Using HSE06 in VASP, minimum direct gap, ionisation energy and electron affinity were calculated for 13 films with (110) faces that contain oxygen, and the table gives the results. The crystal structures were relaxed beforehand with another method, PBEsol.

```json
[
  {"crystal": "SiGeO4(110)", "crystal structure": "I4_1md", "film": "4.3 Å", "minimum direct gap (eV)": 5.02, "ionisation energy (eV)": 9.949, "electron affinity (eV)": 4.9},
  {"crystal": "SnSiO4(110)", "crystal structure": "C222_1", "film": "15.3 Å", "minimum direct gap (eV)": 4.52, "ionisation energy (eV)": 9.563, "electron affinity (eV)": 5.3},
  {"crystal": "HfSiO4(110)", "crystal structure": "I4_1/amd", "film": "9.3 Å", "minimum direct gap (eV)": 6.11, "ionisation energy (eV)": 9.085, "electron affinity (eV)": 3.0},
  {"crystal": "HfTiO4(110)", "crystal structure": "I4_1md", "film": "4.7 Å", "minimum direct gap (eV)": 5.53, "ionisation energy (eV)": 8.937, "electron affinity (eV)": 3.4},
  {"crystal": "TiO2(110)", "crystal structure": "I4_1/amd", "film": "8.0 Å", "minimum direct gap (eV)": 4.14, "ionisation energy (eV)": 7.954, "electron affinity (eV)": 3.8},
  {"crystal": "Si3SO5(110)", "crystal structure": "–", "film": "11 Å, S at the surface", "minimum direct gap (eV)": 4.35, "ionisation energy (eV)": 7.887, "electron affinity (eV)": 3.6},
  {"crystal": "Ta2O5(110)", "crystal structure": "Cmmm", "film": "11.1 Å", "minimum direct gap (eV)": 4.38, "ionisation energy (eV)": 7.585, "electron affinity (eV)": 3.7},
  {"crystal": "Si3SeO5(110)", "crystal structure": "–", "film": "11 Å, Se at the surface", "minimum direct gap (eV)": 3.76, "ionisation energy (eV)": 7.206, "electron affinity (eV)": 3.5},
  {"crystal": "TiSiO4(110)", "crystal structure": "Imm2", "film": "9.7 Å", "minimum direct gap (eV)": 1.99, "ionisation energy (eV)": 7.056, "electron affinity (eV)": 5.1},
  {"crystal": "Zn2SO(110)", "crystal structure": "P4/mmm", "film": "9.5 Å", "minimum direct gap (eV)": 2.75, "ionisation energy (eV)": 6.207, "electron affinity (eV)": 4.3},
  {"crystal": "Th5Si5Se4O16(110)", "crystal structure": "–", "film": "13 Å, Se at the surface", "minimum direct gap (eV)": 2.66, "ionisation energy (eV)": 5.934, "electron affinity (eV)": 3.3},
  {"crystal": "NaHO(110)", "crystal structure": "P2_1/m", "film": "9.4 Å", "minimum direct gap (eV)": 4.29, "ionisation energy (eV)": 5.506, "electron affinity (eV)": 1.2},
  {"crystal": "La2YCu3O6(110)", "crystal structure": "C2/m", "film": "10.8 Å", "minimum direct gap (eV)": 3.67, "ionisation energy (eV)": 4.911, "electron affinity (eV)": 1.3}
]
```

At the top of the range, HfSiO4(110) reaches a minimum direct gap of 6.11 eV. At the bottom stands TiSiO4(110) with 1.99 eV. In most cases, the minimum direct gap is larger where the ionisation energy is higher. TiSiO4(110) runs against this: its ionisation energy is higher than that of NaHO(110) (7.056 eV against 5.506 eV), yet its minimum direct gap, 1.99 eV, is smaller than the 4.29 eV of NaHO(110).